# Record of degree of spin polarisation near the Fermi level and formation energy for crystals of space group R3m

Below: degree of spin polarisation near the Fermi level and formation energy for 8 crystals of space group R3m, as calculated with PBE in GPAW 26.7.0. The column for mean atomic mass came from the chemical formula alone, not from any calculation.

| crystal | mean atomic mass (u) | degree of spin polarisation (%) | formation energy (eV/atom) |
|---|---|---|---|
| Mn2CoPdSb2 | 86.46 | 44.8 | -0.1493 |
| CdFe3Sn | 79.73 | 43.0 | 0.1460 |
| Cs2MoBr3Cl3 | 78.65 | 100.0 | -1.3979 |
| AgRuSO | 64.25 | 74.2 | -0.1771 |
| K2RuBr3Cl3 | 58.37 | 100.0 | -1.1496 |
| K2MoBr3Cl3 | 57.80 | 100.0 | -1.3259 |
| Co2PBr | 57.19 | 22.1 | 0.0282 |
| Fe2PBr | 55.64 | 69.4 | 0.1169 |

For the 3 crystals that contain chlorine, the mean degree of spin polarisation near the Fermi level came to 100.0 %. For the remaining crystals it came to 50.7 %. The table showed a tendency for the degree of spin polarisation near the Fermi level to be lower in crystals whose formation energy was higher. Against this tendency, the degree of spin polarisation near the Fermi level of CdFe3Sn (43.0 %) was higher than that of Co2PBr (22.1 %), even though CdFe3Sn had the higher formation energy (0.1460 eV/atom against 0.0282 eV/atom).